**Density of states near the Fermi level, density and formation energy computed for a set of crystals of space group Cm**

The table lists the density of states near the Fermi level, density and formation energy of 14 crystals of space group Cm, calculated with LDA in SIESTA.

```
crystal     DOS within 0.2 eV of the Fermi level (states/eV per atom)  density (g/cm³)  formation energy (eV/atom)
Al2Ga2PN3                                                       0.029            4.344                       −0.95
Ga3SbAs2P2                                                      0.074            5.163                       −0.10
Al2B2PN3                                                        0.117            2.939                       −0.87
Al2B2AsN3                                                       0.127            3.498                       −0.80
TaNbPdS6                                                        0.157            5.872                       −1.07
In4SbPN2                                                        0.198            6.140                        0.04
HfCu2SnO4                                                       0.208            7.815                       −1.75
HfSnSe2S2                                                       0.239            6.232                       −0.97
Zr2Hf2NbN5                                                      0.259           10.427                       −2.29
Hf2NbW2N5                                                       0.294           14.022                       −1.54
Ta5NbN3                                                         0.352           14.892                       −1.35
NbWTe4                                                          0.526            8.772                       −0.21
TaNbO4                                                          0.529            7.988                       −2.72
CoMoSe2S2                                                       0.623            6.044                       −0.54
```

- Ta5NbN3 had the highest density in the table (14.892 g/cm³), and Al2B2PN3 had the lowest density (2.939 g/cm³).
- A higher density generally went together with a higher density of states near the Fermi level.
- One exception was Zr2Hf2NbN5: its density was higher than that of CoMoSe2S2 (10.427 g/cm³ against 6.044 g/cm³), yet its density of states near the Fermi level was lower (0.259 states/eV per atom against 0.623 states/eV per atom).
- In4SbPN2 and CoMoSe2S2 had nearly the same density (6.140 g/cm³ and 6.044 g/cm³), but their density of states near the Fermi level differed clearly (0.198 states/eV per atom against 0.623 states/eV per atom).
- Of the entries, 6 contain niobium. Their mean density was 10.329 g/cm³, compared with 5.272 g/cm³ for the others.

The calculations did not settle whether every crystal listed can be made. Some are known only on paper.